Below you will find 8 crystals that contain tungsten, each with its c-axis product of resistivity and mean free path and elastic constant C13. These numbers were calculated, not measured: the method is PBEsol, and the program is the unnamed code.

```
crystal   structure  c-axis product of resistivity and mean free path (×10⁻¹⁶ Ω m²)  C13 (GPa)
ZrWSi          P3m1                                                           26.10      141.8
TiTaWC3        I4mm                                                           20.44      122.7
TaW2N3        P-62m                                                            7.17      237.2
AlIr2W       P4/mmm                                                           13.96      206.9
Nb2W3        I4/mmm                                                            9.41      172.2
VWSi2Ge2     P4/mmm                                                           54.58       87.5
TaWSiC         P3m1                                                           11.50      186.7
Re2W3          R-3m                                                            7.51      217.1
```

As a general tendency, the c-axis product of resistivity and mean free path is smaller where the elastic constant C13 is higher. AlIr2W and Nb2W3 go against this. With 206.9 GPa, AlIr2W has the higher elastic constant C13 (for Nb2W3 it is 172.2 GPa), but the c-axis product of resistivity and mean free path of AlIr2W, 13.96 ×10⁻¹⁶ Ω m², is larger than that of Nb2W3, 9.41 ×10⁻¹⁶ Ω m². On average, the elastic constant C13 is 138.7 GPa for the 3 crystals that contain silicon and 191.2 GPa for the remaining ones. The highest elastic constant C13 belongs to TaW2N3 (237.2 GPa), and the lowest to VWSi2Ge2 (87.5 GPa).